### A table of density of states near the Fermi level, density and mean nearest-neighbour distance for crystals that contain selenium

The table below collects the density of states near the Fermi level, density and mean nearest-neighbour distance for 11 crystals that contain selenium, computed with PBE+D3(BJ) in VASP. One column doesn't come from the calculations at all. The mean atomic mass follows directly from each formula.

| crystal | DOS within 0.2 eV of the Fermi level (states/eV per atom) | mean atomic mass (u) | density (g/cm³) | mean nearest-neighbour distance (Å) |
|---|---|---|---|---|
| NaTi3Se6 (P-3m1) | 0.44 | 64 | 5.209 | 2.58 |
| NiSe (P4/nmm) | 1.06 | 69 | 6.856 | 2.36 |
| ZrSnSe2S2 (P2/m) | 0.20 | 72 | 5.001 | 2.62 |
| TiSnSe3S (Cm) | 0.31 | 73 | 5.252 | 2.55 |
| Ti2NbSe6 (C2/m) | 0.45 | 74 | 5.936 | 2.55 |
| LiZr3Se6 (P-3m1) | 0.29 | 75 | 5.655 | 2.67 |
| NbMoSe4 (P-6m2) | 0.47 | 84 | 6.850 | 2.56 |
| TaAlSe4 (P2/m) | 0.23 | 87 | 6.605 | 2.54 |
| GaAuSeS (P-3m1) | 0.57 | 94 | 7.457 | 2.45 |
| TiSn2Te3Se3 (P3m1) | 0.44 | 101 | 6.362 | 2.76 |
| Pd2SnTe4Se2 (P3m1) | 0.46 | 111 | 7.661 | 2.74 |

Nothing in the table has a density above that of Pd2SnTe4Se2, 7.661 g/cm³, or below that of ZrSnSe2S2, 5.001 g/cm³. As a rough rule in this table, a higher density of states near the Fermi level goes along with a higher density, with some exceptions. Take NaTi3Se6 and TaAlSe4, though. The density of states near the Fermi level of NaTi3Se6 is higher, 0.44 states/eV per atom to 0.23 states/eV per atom, but its density, at 5.209 g/cm³, is lower than the 6.605 g/cm³ of TaAlSe4. If you put NiSe next to Pd2SnTe4Se2, you see the tendency fail again. The density of states near the Fermi level of NiSe is higher (1.06 states/eV per atom against 0.46 states/eV per atom), but its density (6.856 g/cm³) is lower than that of Pd2SnTe4Se2 (7.661 g/cm³). On average, the 4 crystals that contain titanium come to a density of 5.690 g/cm³, while the remaining crystals average 6.584 g/cm³. Calculations like these do not tell us whether every one of these crystals can actually be made, and some exist only on paper.